Results for sheets that contain zinc: electron affinity, ionisation energy and band gap

The following table lists 6 sheets that contain zinc together with their electron affinity, ionisation energy and band gap, values that were obtained from LDA calculations carried out in GPAW 26.7.0. Before these calculations were carried out, the crystal structures had been relaxed with a different method, PBE+D3(BJ).

| crystal | form | electron affinity (eV) | ionisation energy (eV) | band gap (eV) |
|---|---|---|---|---|
| MgZnCl4 | 4 layers | 3.9 | 8.0 | 4.143 |
| MgZnBr4 | 3 layers | 4.1 | 7.4 | 3.321 |
| ZnSe | 2 layers | 4.2 | 6.0 | 1.810 |
| ZnCd2Cl6 | single layer | 4.2 | 8.1 | 3.940 |
| ZnCdCl4 | 3 layers | 4.5 | 8.1 | 3.618 |
| MgZnI4 | 2 layers | 4.5 | 6.4 | 1.854 |

Of all the crystals listed, MgZnCl4 shows the largest band gap (4.143 eV), while the smallest band gap belongs to ZnSe (1.810 eV). In most cases, a crystal whose band gap is larger than that of another also has the higher ionisation energy of the two, though some pairs depart from this pattern. MgZnCl4 runs against this tendency: its band gap of 4.143 eV is larger than that of ZnCdCl4 (3.618 eV), yet its ionisation energy, 8.0 eV, is lower than the 8.1 eV found for ZnCdCl4. Averaging the band gap separately gives 3.900 eV for the 3 crystals that contain chlorine and 2.328 eV for the rest of the table.